Calculated values of the electron affinity, surface energy, mean nearest-neighbour distance and ionisation energy are reported here for 14 films with (110) faces. All calculations were carried out in VASP 6.6.1 at the PBE level.

| crystal | crystal structure | film | electron affinity (eV) | surface energy (J/m²) | mean nearest-neighbour distance (Å) | ionisation energy (eV) |
|---|---|---|---|---|---|---|
| HfPtSi(110) | half-Heusler | 8.6 Å | 3.974 | 2.0 | 2.548 | 4.1 |
| ZnO(110) | rock salt | 6.1 Å | 5.211 | 1.3 | 2.024 | 5.2 |
| TiO2(110) | I4_1/amd | 5.4 Å | 4.442 | 0.9 | 1.824 | 7.3 |
| TaAlO4(110) | C2/m | 10.9 Å | 3.212 | 0.9 | 1.855 | 7.0 |
| In2Ge2O7(110) | C2/m | 10.6 Å | 5.864 | 0.7 | 1.847 | 7.4 |
| GaAs(110) | zinc blende | 16.3 Å | 4.170 | 0.6 | 2.477 | 4.9 |
| InSb(110) | zinc blende | 9.4 Å | 3.871 | 0.3 | 2.858 | 4.6 |
| InCuSe2(110) | I-42d | 6.2 Å | 4.344 | 0.3 | 2.438 | 5.2 |
| NaBr(110) | rock salt | 6.4 Å | 2.423 | 0.3 | 2.954 | 5.8 |
| ZnTe(110) | zinc blende | 6.5 Å | 3.556 | 0.3 | 2.629 | 5.3 |
| ZnHgO2(110) | Cmmm | 18.3 Å | 5.678 | 0.2 | 2.044 | 5.7 |
| RbBr(110) | rock salt | 9.9 Å | 1.763 | 0.2 | 3.393 | 5.5 |
| KTlI2(110) | P4/mmm | 9.2 Å | 2.823 | 0.1 | 3.650 | 5.2 |
| Li2BrCl(110) | P4/mmm | 21.4 Å | 1.493 | 0.1 | 2.589 | 6.9 |

The largest electron affinity in the table is found for In2Ge2O7(110) (5.864 eV), the smallest for Li2BrCl(110) (1.493 eV). A tendency is seen for the electron affinity to fall as the mean nearest-neighbour distance rises: a larger mean nearest-neighbour distance mostly goes with a smaller electron affinity. This tendency is not followed by GaAs(110) and TaAlO4(110). Although GaAs(110) has the larger mean nearest-neighbour distance (2.477 Å, compared with 1.855 Å for TaAlO4(110)), its electron affinity of 4.170 eV is larger than the 3.212 eV of TaAlO4(110). Among the crystals, 3 contain bromine. Their mean electron affinity is 1.893 eV, against 4.286 eV for the remainder. A clear difference in electron affinity is found between TaAlO4(110) (3.212 eV) and In2Ge2O7(110) (5.864 eV), despite a nearly identical mean nearest-neighbour distance of 1.855 Å and 1.847 Å.